# Band gap and bulk modulus of crystals that contain tellurium

The table below lists the band gap and bulk modulus of 7 crystals that contain tellurium, all calculated with AM05 in SIESTA.

| crystal | structure | band gap (eV) | bulk modulus (GPa) |
|---|---|---|---|
| HgTe | zinc blende | 0.000 | 49.5 |
| Na2Cd3Te4 | P-43m | 1.037 | 30.1 |
| GaCuBTe4 | I-4 | 0.000 | 40.1 |
| Hg2TeSe | P-4m2 | 0.000 | 53.5 |
| ZnHg2Te3 | P3m1 | 0.000 | 39.8 |
| CoNiTe4 | P-3m1 | 0.000 | 59.5 |
| TlBiTeSe | C2/m | 0.347 | 34.1 |

The highest bulk modulus in this table is that of CoNiTe4, 59.5 GPa, while the lowest is that of Na2Cd3Te4, 30.1 GPa. Broadly speaking, where the bulk modulus is higher, the band gap is smaller.